**Crystals of two elements compared by Fermi velocity and density of states near the Fermi level**

Using Quantum ESPRESSO and RPBE, the Fermi velocity and density of states near the Fermi level were calculated for 16 crystals of two elements, as listed in the table below. The structures used here come from an earlier relaxation with PBE. The mean atomic mass needs no calculation, since the formula alone fixes it.

```
crystal,structure,mean Fermi velocity (×10⁵ m/s),mean atomic mass (u),DOS within 0.2 eV of the Fermi level (states/eV per atom)
In2Cu,CdI2 type,10.993,97.73,0.35
HfN,rock salt,10.673,96.25,0.31
Ga2Cu,CdI2 type,10.506,67.66,0.28
Pt2Si,I4/mmm,10.378,139.41,0.25
Al2Cu,CdI2 type,9.360,39.17,0.27
NbC,rock salt,8.006,52.46,0.37
TaW,CsCl type,6.698,182.39,0.74
TaW,Cmmm,6.244,182.39,0.77
Co2Cu,CdI2 type,4.133,60.47,0.67
FeSe,NiAs type,2.818,67.41,1.06
ZrCu,CsCl type,2.782,77.39,1.45
VN,NiAs type,2.711,32.47,0.50
FeSe,rock salt,2.413,67.41,1.84
ZrCu,Cmcm,2.277,77.39,1.00
VN,wurtzite,2.170,32.47,0.51
FeSe,wurtzite,1.301,67.41,1.84
```

In the series Al2Cu 0.27 states/eV per atom, Ga2Cu 0.28 states/eV per atom, In2Cu 0.35 states/eV per atom, only one element changes, moving down its group, and the density of states near the Fermi level goes up at every step. As a rule, the density of states near the Fermi level goes down as the Fermi velocity goes up, though not in every case. FeSe (NiAs type) and VN (wurtzite) go against this: FeSe (NiAs type) has a Fermi velocity of 2.818 ×10⁵ m/s and VN (wurtzite) one of 2.170 ×10⁵ m/s, but the density of states near the Fermi level is 1.06 states/eV per atom for FeSe (NiAs type) and 0.51 states/eV per atom for VN (wurtzite), so that of FeSe (NiAs type) is higher. Splitting the table helps here: 3 crystals contain iron, with a mean density of states near the Fermi level of 1.58 states/eV per atom, against 0.57 states/eV per atom for the others.